Table of maximum zone-centre phonon frequency without LO shift and net spin moment per atom for crystals of three elements

PBE calculations in GPAW 26.7.0 give the maximum zone-centre phonon frequency without LO shift and net spin moment per atom shown below for 7 crystals of three elements.

| crystal | structure | max. phonon at Γ, no LO shift (cm⁻¹) | net moment per atom (μB) |
|---|---|---|---|
| CoNiSn2 | P4/mmm | 167 | 0.1 |
| MnFe2Ge | Heusler | 269 | 0.8 |
| Mg2MnIn | Heusler | 218 | 1.0 |
| MnCdSe2 | P3m1 | 204 | 1.2 |
| ZnFeCo2 | P4/mmm | 280 | 1.3 |
| MnAgSi | half-Heusler | 235 | 1.3 |
| Cr2PCl | P-4m2 | 375 | 2.0 |

Where the maximum zone-centre phonon frequency without LO shift is higher, the net spin moment per atom is usually larger too. An exception: MnFe2Ge has the higher maximum zone-centre phonon frequency without LO shift (269 cm⁻¹ against 204 cm⁻¹ for MnCdSe2) but a smaller net spin moment per atom (0.8 μB against 1.2 μB). The highest maximum zone-centre phonon frequency without LO shift belongs to Cr2PCl (375 cm⁻¹), the lowest to CoNiSn2 (167 cm⁻¹).